# Calculated minimum direct gap, interlayer binding energy and layer spacing of sheets that contain selenium

Below are the minimum direct gap, interlayer binding energy and layer spacing of 8 sheets that contain selenium. All values were calculated at the LDA level with Quantum ESPRESSO 7.5.

| crystal | form | minimum direct gap (eV) | binding energy of the two layers (J/m²) | layer spacing (Å) |
|---|---|---|---|---|
| PtSe2 | turned 180°, Se over a deeper Se | 1.05 | 0.2753 | 5.230 |
| MoTeSe | turned 180°, Se over Mo | 0.89 | 0.2479 | 6.613 |
| MoSe2 | parallel, Se over a hollow | 1.56 | 0.2182 | 6.342 |
| WSeS | turned 180°, S over W | 1.31 | 0.2149 | 6.226 |
| Ga2TeSe | turned 180°, Te over a hollow | 0.91 | 0.1627 | 7.922 |
| SnSe2 | parallel, Se over Sn | 0.66 | 0.1608 | 6.120 |
| WSe2 | turned 180°, Se over a hollow | 1.72 | 0.1562 | 6.565 |
| ZrSeS | turned 180°, S over Se | 1.00 | 0.1159 | 6.378 |

Of the crystals listed, WSe2 has the largest minimum direct gap, at 1.72 eV, while SnSe2 has the smallest, at 0.66 eV. The minimum direct gap does not follow the layer spacing in any recognisable pattern here. With layer spacings of 6.613 Å and 6.565 Å, MoTeSe and WSe2 hardly differ in this respect, whereas their minimum direct gaps of 0.89 eV and 1.72 eV do.